Minimum direct gaps for a set of crystals of space group Pnnm

The table lists the minimum direct gaps of 6 crystals of space group Pnnm, calculated with PBEsol in FLEUR MaX-R8.1. All structures had been relaxed with PBE prior to these calculations. The mean atomic mass is not a calculated quantity. It follows directly from the chemical formula.

```
crystal  mean atomic mass (u)  minimum direct gap (eV)
RuAs2                   83.64                    0.763
FeSe2                   71.26                    0.768
RuP2                    54.34                    0.942
FeS2                    39.99                    1.114
InS                     73.44                    1.643
Al2O3                   20.39                    3.334
```

The minimum direct gap of Al2O3, 3.334 eV, is the maximum of the set. The minimum, 0.763 eV, belongs to RuAs2. The data show a general trend of mean atomic mass falling with increasing minimum direct gap. Compared with RuP2, InS has a larger minimum direct gap (1.643 eV against 0.942 eV), while its mean atomic mass is higher (73.44 u against 54.34 u).